Each of the 11 crystals that contain germanium in the table was calculated with PET-OMAD-S in UPET, and the table gives the resulting elastic constant C11, volume per atom and Young's modulus.

```
crystal            structure  C11 (GPa)  volume per atom (Å³)  Young's modulus (GPa)
GeSnO3      cubic perovskite        307                  12.9                 181.10
MgGeO2                  R-3m        264                  11.2                 256.19
Pt6GeSb                 I4mm        239                  15.8                  98.82
Hf2Ge2SeS               P4mm        200                  17.6                 178.46
Sc3GaGe                Pm-3m        181                  24.3                  98.74
Si9Ge                  I-4m2        159                  20.3                 124.36
Si7Ge                    R3m        158                  20.3                 123.60
Si3Ge4Pb                P3m1        111                  23.5                  85.17
Ge3Te2S                P-3m1         95                  23.4                  76.89
ZnCu2GeTe4             I-42m         73                  26.8                  58.07
Ba5Ge3H               I4/mcm         41                  32.1                  27.59
```

There is a general tendency for a larger volume per atom to go with a lower Young's modulus. The tendency does not hold for Sc3GaGe and Ge3Te2S. Although the volume per atom of Sc3GaGe is larger (24.3 Å³ compared with 23.4 Å³), its Young's modulus of 98.74 GPa is higher than the 76.89 GPa of Ge3Te2S. The largest volume per atom in the table belongs to Ba5Ge3H (32.1 Å³), the smallest to MgGeO2 (11.2 Å³).